For 13 point defects in crystals that contain magnesium, the outward shift of the neighbours, maximum shift of a host atom and maximum gap near the Fermi level were calculated with PBE in VASP, and the results are collected below.

```
crystal    crystal structure                                                                             defect  mean outward shift of neighbours (Å)  max. shift of a host atom (Å)  max. gap near the Fermi level (eV)
Mg2SiGeN4                 Pc                                  Ge-on-Mg antisite (site 2 of 2), cell of 32 atoms                                 0.142                          0.510                                1.71
MgZnSe2                 R-3m                                                Mg-on-Zn antisite, cell of 28 atoms                                 0.038                          0.038                                0.50
Mg2SeS                  R-3m                                                 Se-on-S antisite, cell of 28 atoms                                 0.065                          0.066                                1.94
MgCd4Se5                 R3m                                  Mg-on-Cd antisite (site 3 of 4), cell of 30 atoms                                -0.073                          0.080                                0.85
MgCdS2                  P3m1                                                       Mg vacancy, cell of 35 atoms                                 0.085                          0.149                                1.88
MgAlGaO4                 R3m                                                       Ga vacancy, cell of 27 atoms                                 0.089                          0.543                                2.49
Mg5ZnO6                 C2/m                                         O vacancy (next to 6 Mg), cell of 23 atoms                                 0.013                          0.017                                1.42
MgRh2O4               spinel                                                       Mg vacancy, cell of 27 atoms                                 0.172                          0.173                                0.76
MgF2                    Imma                                          F vacancy (3-fold site), cell of 23 atoms                                 0.026                          0.088                                4.92
Mg3Zn2O5                R-3m                                                Mg-on-Zn antisite, cell of 40 atoms                                -0.028                          0.028                                2.79
Mg3ZnO4                P-42m  Mg vacancy (site 2 of 2), −1% biaxial strain in the (001) plane, cell of 31 atoms                                 0.253                          0.256                                2.43
MgTe                  Cmc2_1            Mg vacancy, +1.5% biaxial strain in the (10-10) plane, cell of 31 atoms                                -0.042                          0.095                                2.03
MgZnSiO4                Imma                                                Si-on-Zn antisite, cell of 28 atoms                                 0.151                          2.203                                1.66
```

The maximum gap near the Fermi level ranges from 0.50 eV for the Mg-on-Zn antisite in MgZnSe2 up to 4.92 eV for the F vacancy in MgF2. For these crystals, there is no evident connection between the maximum gap near the Fermi level and the maximum shift of a host atom. If we separate the 3 crystals that contain selenium from the rest, their mean maximum gap near the Fermi level is 1.10 eV, compared with 2.21 eV for the rest.